Calculated net spin moment per atom and density of crystals of two elements

For 8 crystals of two elements, the net spin moment per atom and density given below were calculated with r2SCAN, using the unnamed plane-wave code. The mean atomic mass given in the table derives from the formula alone.

```
crystal             mean atomic mass (u)  net moment per atom (μB)  density (g/cm³)
MnIr (P4/mmm)                        124                       0.0            15.02
FePb (P6/mmm)                        132                       1.3            10.62
FePd (CsCl type)                      81                       1.8             9.59
GdCu5 (P6/mmm)                        79                       1.3             8.95
Fe3As (Cu3Au type)                    61                       2.1             7.91
TiGa2 (P6/mmm)                        62                       0.2             6.67
Al3Fe4 (I4/mmm)                       43                       1.3             5.67
EuSi3 (Cu3Au type)                    59                       0.0             5.41
```

Crystals with a higher mean atomic mass generally have a higher density as well. Although FePb has a higher mean atomic mass than MnIr (132 u and 124 u), its density of 10.62 g/cm³ is lower than the 15.02 g/cm³ of MnIr. Density is the ratio of mean atomic mass to volume per atom, so the larger volume per atom of FePb (20.6 Å³, against 13.7 Å³ for MnIr) makes it the less dense crystal in spite of its heavier atoms. The density is highest for MnIr, at 15.02 g/cm³, and lowest for EuSi3, at 5.41 g/cm³.